## Crystals of space group P6_3/mmc compared by volume per atom, minimum direct gap and formation energy

The table below lists the volume per atom, minimum direct gap and formation energy of 6 crystals of space group P6_3/mmc, all calculated with SCAN in VASP.

| crystal | volume per atom (Å³) | minimum direct gap (eV) | formation energy (eV/atom) |
|---|---|---|---|
| InI | 52.99 | 2.412 | -0.5233 |
| CaHI | 22.31 | 3.900 | -1.2667 |
| CaHBr | 19.00 | 4.015 | -1.5258 |
| AlN | 9.64 | 4.088 | -1.6029 |
| CaHCl | 16.98 | 4.189 | -1.6815 |
| NaLiO | 10.20 | 4.010 | -1.6897 |

For the volume per atom, the extremes are InI (52.99 Å³) and AlN (9.64 Å³), the former being the largest and the latter the smallest. The formation energy and the volume per atom tend to rise together: a higher formation energy mostly goes with a larger volume per atom. The trend does not hold for AlN and CaHCl. Although the formation energy of AlN is higher (-1.6029 eV/atom against -1.6815 eV/atom), its volume per atom of 9.64 Å³ is smaller than the 16.98 Å³ of CaHCl. Down the group, the volume per atom climbs steadily: CaHCl 16.98 Å³, CaHBr 19.00 Å³, CaHI 22.31 Å³.